**Computed values: density, formation energy and mean nearest-neighbour distance of crystals that contain scandium**

SevenNet was used with SevenNet-0 to calculate the density, formation energy and mean nearest-neighbour distance of 8 crystals that contain scandium. The table gives the results. Unlike the other columns, the mean atomic mass is fixed by the formula. It was not calculated.

<table>
<tr><th>crystal</th><th>structure</th><th>density (g/cm³)</th><th>formation energy (eV/atom)</th><th>mean nearest-neighbour distance (Å)</th><th>mean atomic mass (u)</th></tr>
<tr><td>ScAl4BN6</td><td>P3m1</td><td>3.28</td><td>−1.235</td><td>1.829</td><td>20.64</td></tr>
<tr><td>Sc2Si2O7</td><td>C2/m</td><td>3.29</td><td>−3.208</td><td>1.724</td><td>23.46</td></tr>
<tr><td>MgScGaO4</td><td>R3m</td><td>4.15</td><td>−2.729</td><td>1.991</td><td>29.00</td></tr>
<tr><td>ScAlIn2O6</td><td>R3</td><td>5.68</td><td>−2.398</td><td>2.008</td><td>39.76</td></tr>
<tr><td>Sc3Al</td><td>P6_3/mmc</td><td>3.07</td><td>−0.298</td><td>3.081</td><td>40.46</td></tr>
<tr><td>ScZnGaC2</td><td>P-4m2</td><td>4.98</td><td>0.349</td><td>2.231</td><td>40.82</td></tr>
<tr><td>YScInN3</td><td>C2/m</td><td>6.11</td><td>−1.145</td><td>2.303</td><td>48.45</td></tr>
<tr><td>Sc8Te</td><td>P-62m</td><td>3.68</td><td>−0.308</td><td>3.070</td><td>54.14</td></tr>
</table>

For Sc3Al, the mean nearest-neighbour distance is 3.081 Å. No other crystal here reaches that. At the other end stands Sc2Si2O7, with 1.724 Å. In most pairs of crystals, the one with the higher mean atomic mass also has the larger mean nearest-neighbour distance.

Check YScInN3 and Sc3Al for yourself. YScInN3 has the higher mean atomic mass (48.45 u, against 40.46 u for Sc3Al), yet its mean nearest-neighbour distance (2.303 Å) is smaller than that of Sc3Al (3.081 Å). With 40.46 u and 40.82 u, the mean atomic mass of Sc3Al and ScZnGaC2 is nearly the same. The mean nearest-neighbour distance of Sc3Al is 3.081 Å, that of ScZnGaC2 is 2.231 Å.

The calculations cover crystals that may not all be makeable. Some exist only on paper.